The following table contains calculated values of the maximum shift of a host atom and outward shift of the neighbours for 12 scandium vacancies. The calculations were carried out in UPET with PET-OMat-S+D3(BJ).

```json
[
  {"crystal": "ScAlN2", "crystal structure": "P4/mmm", "defect": "Sc vacancy, cell of 31 atoms", "max. shift of a host atom (Å)": 0.1, "mean outward shift of neighbours (Å)": 0.03},
  {"crystal": "ScN", "crystal structure": "rock salt", "defect": "Sc vacancy, cell of 31 atoms", "max. shift of a host atom (Å)": 0.1, "mean outward shift of neighbours (Å)": 0.12},
  {"crystal": "Sc3InN4", "crystal structure": "Cmmm", "defect": "Sc vacancy (site 1 of 2), cell of 31 atoms", "max. shift of a host atom (Å)": 0.2, "mean outward shift of neighbours (Å)": 0.15},
  {"crystal": "ScAl3O6", "crystal structure": "P-3m1", "defect": "Sc vacancy, cell of 39 atoms", "max. shift of a host atom (Å)": 0.2, "mean outward shift of neighbours (Å)": 0.15},
  {"crystal": "YSc2N3", "crystal structure": "C2/m", "defect": "Sc vacancy (site 1 of 2), cell of 23 atoms", "max. shift of a host atom (Å)": 0.2, "mean outward shift of neighbours (Å)": 0.14},
  {"crystal": "Y2Sc2AlN5", "crystal structure": "R-3m", "defect": "Sc vacancy, cell of 29 atoms", "max. shift of a host atom (Å)": 0.2, "mean outward shift of neighbours (Å)": 0.16},
  {"crystal": "YSc5N6", "crystal structure": "P2/m", "defect": "Sc vacancy (site 1 of 3), cell of 23 atoms", "max. shift of a host atom (Å)": 0.2, "mean outward shift of neighbours (Å)": 0.16},
  {"crystal": "Sc2GaInO6", "crystal structure": "R3", "defect": "Sc vacancy (site 2 of 2), cell of 39 atoms", "max. shift of a host atom (Å)": 0.2, "mean outward shift of neighbours (Å)": 0.18},
  {"crystal": "YSc4N5", "crystal structure": "C2/m", "defect": "Sc vacancy (site 2 of 2), cell of 29 atoms", "max. shift of a host atom (Å)": 0.2, "mean outward shift of neighbours (Å)": 0.17},
  {"crystal": "YSc3InN5", "crystal structure": "Cm", "defect": "Sc vacancy (site 2 of 3), cell of 29 atoms", "max. shift of a host atom (Å)": 0.2, "mean outward shift of neighbours (Å)": 0.18},
  {"crystal": "Y2Sc3N5", "crystal structure": "I4/mmm", "defect": "Sc vacancy (site 2 of 2), cell of 49 atoms", "max. shift of a host atom (Å)": 0.3, "mean outward shift of neighbours (Å)": 0.20},
  {"crystal": "Sc2CdO4", "crystal structure": "spinel", "defect": "Sc vacancy, cell of 27 atoms", "max. shift of a host atom (Å)": 0.3, "mean outward shift of neighbours (Å)": 0.25}
]
```

The smallest outward shift of the neighbours is obtained for the Sc vacancy in ScAlN2, with 0.03 Å, and the largest for the Sc vacancy in Sc2CdO4, with 0.25 Å. As a rule, the crystals with the larger maximum shift of a host atom are also those with the larger outward shift of the neighbours. A mean outward shift of the neighbours of 0.11 Å is found for the 3 crystals that contain aluminium, compared with 0.17 Å for the rest.